Computed transverse speed of sound and elastic constant C12 for crystals of two elements

The following table gives the transverse speed of sound and elastic constant C12 for 9 crystals of two elements. Every entry is the result of a MACE-MPA-0 calculation performed with MACE 0.3.16.

```
crystal               transverse speed of sound (km/s)  C12 (GPa)
YRh (CsCl type)                                    2.2       79.2
MgO (wurtzite)                                     4.2      101.5
SrGa3 (Cu3Au type)                                 2.1       22.3
Al2Ni (antifluorite)                               3.5       76.1
GeC (zinc blende)                                  4.5      130.8
AlRu (CsCl type)                                   3.9      107.8
YGa3 (Cu3Au type)                                  2.5       40.1
PdSb (NiAs type)                                   1.8       99.0
WN (WC type)                                       3.6      428.8
```

Looking down the table, I see that the crystals with a higher elastic constant C12 mostly show a higher transverse speed of sound too. Consider PdSb and YGa3. The elastic constant C12 is 99.0 GPa for PdSb and 40.1 GPa for YGa3, so PdSb has the higher elastic constant C12. Its transverse speed of sound, however, is lower: 1.8 km/s, as against 2.5 km/s.

Likewise, WN has a higher elastic constant C12 than MgO, at 428.8 GPa against 101.5 GPa, while its transverse speed of sound of 3.6 km/s is nonetheless lower than the value of 4.2 km/s for MgO. No crystal in the table exceeds GeC in transverse speed of sound (4.5 km/s), and none falls below PdSb (1.8 km/s).